**Computed density of states near the Fermi level and degree of spin polarisation near the Fermi level across crystals of space group Cmmm**

The table lists the density of states near the Fermi level and degree of spin polarisation near the Fermi level of 8 crystals of space group Cmmm, calculated with r2SCAN in VASP. Before these calculations, all structures had been relaxed with PBE. The mean atomic mass is not a calculated result but follows from the formula.

| crystal | DOS within 0.2 eV of the Fermi level (states/eV per atom) | degree of spin polarisation (%) | mean atomic mass (u) |
|---|---|---|---|
| MoSnO4 | 0.250 | 99.58 | 46.4 |
| VCrO4 | 0.333 | 100.00 | 27.8 |
| VWO4 | 0.284 | 74.56 | 49.8 |
| Fe4Co3Pt | 0.714 | 63.22 | 74.4 |
| TaVO4 | 0.330 | 99.76 | 49.3 |
| Mn2Fe2N | 0.557 | 23.23 | 47.1 |
| FeRu | 0.802 | 18.10 | 78.5 |
| CoRu | 0.988 | 29.80 | 80.0 |

The highest degree of spin polarisation near the Fermi level in the table belongs to VCrO4, at 100.00 %, and the lowest to FeRu, at 18.10 %. As the degree of spin polarisation near the Fermi level increases, the density of states near the Fermi level mostly decreases. The tendency fails for VCrO4 and MoSnO4. Although VCrO4 has the higher degree of spin polarisation near the Fermi level, 100.00 % against 99.58 %, its density of states near the Fermi level of 0.333 states/eV per atom is higher than the 0.250 states/eV per atom of MoSnO4. Split by whether they contain oxygen, the crystals differ in mean degree of spin polarisation near the Fermi level: 93.47 % for those 4, 33.59 % for the others.